### Cadmium-doped crystals: calculated change in volume per atom and gap between filled and empty levels

For 9 cadmium-doped crystals, the change in volume per atom and gap between filled and empty levels were calculated with PBEsol, using the unnamed code. The results are given in the table below.

```
crystal	crystal structure	defect	change in volume (%)	gap between filled and empty levels (eV)
MgZnGeSnO6	R3	Cd-doped, cell of 40 atoms	2.069	2.2
CaSc2O4	Cmcm	Cd-doped, cell of 42 atoms	-0.083	2.8
Ga2S3	P6_1	Cd-doped, cell of 30 atoms	1.650	0.4
AlIn3N4	P-43m	Cd-doped, cell of 32 atoms	2.660	0.0
In2Si2O7	Fd-3m	Cd-doped, cell of 44 atoms	0.446	0.0
SiO2	P3_221	Cd-doped, cell of 54 atoms	2.593	0.1
TiZnO3	R3c	Cd-doped, cell of 40 atoms	1.471	2.9
MgHg3Te4	I-42m	Cd-doped, cell of 32 atoms	-0.118	0.1
Ag3SO4F	P-43m	Cd-doped, cell of 36 atoms	0.815	0.0
```

Among the crystals listed, 6 contain oxygen. Their mean gap between filled and empty levels is 1.3 eV, compared with 0.2 eV for the rest. The change in volume per atom and the gap between filled and empty levels show no clear relation in this table.